I calculated the density and volume per atom of 9 crystals that contain tellurium with r2SCAN, running GPAW, and set out the values in the table below. Unlike the other columns, the mean atomic mass requires no calculation of the kind described here, since it is fixed by the formula.

| crystal | structure | density (g/cm³) | volume per atom (Å³) | mean atomic mass (u) |
|---|---|---|---|---|
| Mg3ZnTe2Se2 | Cmmm | 4.9 | 23.1 | 68.9 |
| Cu6BiSbTe8 | Amm2 | 6.4 | 28.2 | 108.3 |
| HgSnTeSe | Pmm2 | 7.5 | 29.0 | 131.5 |
| ZnHg4Te4Se | I-4 | 7.4 | 32.8 | 145.7 |
| GeSnTe2 | R3m | 6.2 | 30.1 | 111.6 |
| AgInTe2 | I-42d | 5.9 | 33.9 | 119.5 |
| Sb8TeSe3 | P3m1 | 6.2 | 29.7 | 111.5 |
| GaInTeSe | P2/m | 6.3 | 25.6 | 97.8 |
| Ge2TeSe | Cm | 5.7 | 25.6 | 88.0 |

- A larger volume per atom goes, in most cases, with a higher mean atomic mass.
- Consider GeSnTe2 and HgSnTeSe. The volume per atom is 30.1 Å³ for GeSnTe2 and 29.0 Å³ for HgSnTeSe, so GeSnTe2 has the larger volume per atom. Its mean atomic mass, however, is lower: 111.6 u, as against 131.5 u.
- The largest volume per atom in the table belongs to AgInTe2 and the smallest to Mg3ZnTe2Se2.